Here we look at 16 films that contain aluminium. The table shows their electron affinity, minimum direct gap and ionisation energy. We calculated these values with PBE+D3, using SIESTA. The crystal structures were relaxed before these calculations. This was done with another method, PBEsol.

| crystal | crystal structure | film | electron affinity (eV) | minimum direct gap (eV) | ionisation energy (eV) |
|---|---|---|---|---|---|
| LaAlO3(11-20) | R-3c | 8.0 Å | 2.27 | 3.9 | 6.134 |
| AlN(10-10) | wurtzite | 10.8 Å | 2.85 | 2.8 | 5.619 |
| AlIn2SbAs2(010) | Imm2 | 4.3 Å | 3.49 | 1.1 | 4.604 |
| AlGa2P3(100) | I-4m2 | 3.9 Å | 3.58 | 2.2 | 5.623 |
| AlGa2AsP2(11-20) | P3m1 | 3.9 Å | 3.59 | 2.1 | 5.501 |
| Al2In3As5(100) | Imm2 | 8.4 Å | 3.81 | 1.2 | 5.057 |
| Al2O3(001) | C2/m | 10.9 Å | 3.82 | 2.8 | 6.624 |
| Al2GaInSb4(010) | Cm | 11.0 Å | 3.96 | 0.8 | 4.533 |
| AlSb(110) | zinc blende | 10.9 Å | 4.18 | 1.2 | 4.670 |
| Al3AsP2(11-20) | P3m1 | 7.8 Å | 4.18 | 1.4 | 5.432 |
| AlGaInN3(001) | P2_1 | 9.8 Å | 4.29 | 1.7 | 6.024 |
| GaAlAs2(11-20) | P3m1 | 6.0 Å | 4.42 | 1.3 | 5.297 |
| AlInO3(10-10) | P6_3/mmc | 5.6 Å | 4.44 | 1.6 | 6.002 |
| AlInCdO4(11-20) | R3m | 5.0 Å | 4.56 | 1.1 | 5.550 |
| AlGaO3(11-20) | R3c | 7.3 Å | 4.73 | 2.3 | 6.990 |
| AlAs(110) | zinc blende | 6.0 Å | 4.98 | 0.5 | 5.230 |

Let us start with the minimum direct gap. LaAlO3(11-20) has the largest minimum direct gap in the table, at 3.9 eV. AlAs(110) has the smallest, at 0.5 eV. A pattern appears when we sort by ionisation energy. As the ionisation energy becomes higher, the minimum direct gap mostly becomes larger. Some crystals may break the pattern.

Take AlGaInN3(001) and AlN(10-10) as a counterexample. Their ionisation energy values are 6.024 eV and 5.619 eV. Their minimum direct gap values are 1.7 eV and 2.8 eV. So AlGaInN3(001) has the higher ionisation energy, but its minimum direct gap is smaller. The ionisation energy hardly differs between AlN(10-10) (5.619 eV) and AlInCdO4(11-20) (5.550 eV). The minimum direct gap differs clearly: 2.8 eV for AlN(10-10), 1.1 eV for AlInCdO4(11-20). Take the 3 crystals that contain antimony. Their minimum direct gap averages 1.0 eV. The other crystals average 1.9 eV.